Calculated bulk modulus, density of states near the Fermi level, elastic constant C13 and formation energy, crystals of space group P-62m

This data set holds 6 crystals of space group P-62m with their bulk modulus, density of states near the Fermi level, elastic constant C13 and formation energy, all calculated with PBEsol using GPAW.

```
crystal      bulk modulus (GPa)  DOS within 0.2 eV of the Fermi level (states/eV per atom)  C13 (GPa)  formation energy (eV/atom)
Ta2VN3                    333.2                                                        0.2     175.18                       −1.28
Ta2NbP3                   210.7                                                        0.2     164.91                       −1.05
TiWGe                     203.5                                                        0.9     145.54                       −0.31
Ti3Ta3SiGe2               186.4                                                        0.8     141.91                       −0.58
Ti3Nb3SiGe2               176.6                                                        0.8     129.88                       −0.66
Zr3Ti3SiGe2               143.5                                                        0.6     107.07                       −0.85
```

The elastic constant C13 was highest for Ta2VN3 and lowest for Zr3Ti3SiGe2, with values of 175.18 GPa and 107.07 GPa. The two orders, by elastic constant C13 and by bulk modulus, were identical throughout the table. The mean elastic constant C13 was 126.29 GPa for the 3 crystals that contain silicon and 161.88 GPa for the rest.